Young's modulus, elastic constant C11, bulk modulus and longitudinal speed of sound for a set of crystals of two elements

Table contents: Young's modulus, elastic constant C11, bulk modulus and longitudinal speed of sound of 15 crystals of two elements, from PBEsol calculations performed with VASP.

| crystal | Young's modulus (GPa) | C11 (GPa) | bulk modulus (GPa) | longitudinal speed of sound (km/s) |
|---|---|---|---|---|
| WO3 (P4/nmm) | 255.03 | 351 | 187.59 | 6.8 |
| Zn2C (antifluorite) | 211.06 | 311 | 147.63 | 6.1 |
| W5Mo3 (R32) | 335.02 | 463 | 302.32 | 5.5 |
| IrW7 (Pm-3) | 396.47 | 640 | 330.62 | 5.2 |
| BaSi2 (CdI2 type) | 97.25 | 120 | 57.80 | 5.0 |
| CoGe2 (fluorite) | 112.38 | 193 | 143.02 | 5.0 |
| Gd2O3 (P-3m1) | 131.72 | 246 | 145.12 | 4.9 |
| GaAs (wurtzite) | 106.56 | 132 | 69.75 | 4.9 |
| ZnCu (NiAs type) | 128.55 | 184 | 131.41 | 4.8 |
| BiO2 (fluorite) | 135.27 | 263 | 152.81 | 4.7 |
| InNi (CsCl type) | 122.42 | 169 | 138.63 | 4.5 |
| HfZn3 (Cu3Au type) | 128.95 | 146 | 115.67 | 4.3 |
| GaSb (R-3m) | 72.16 | 90 | 49.81 | 4.0 |
| AuSn (NiAs type) | 64.47 | 111 | 90.40 | 3.2 |
| HgSe (zinc blende) | 39.12 | 61 | 51.51 | 3.0 |

In most cases the longitudinal speed of sound is higher where the elastic constant C11 is higher. BiO2 deviates from this trend: its elastic constant C11 (263 GPa) exceeds that of BaSi2 (120 GPa), yet its longitudinal speed of sound (4.7 km/s) is lower than that of BaSi2 (5.0 km/s). The 3 crystals that contain tungsten have a mean longitudinal speed of sound of 5.8 km/s, against 4.5 km/s for the remainder.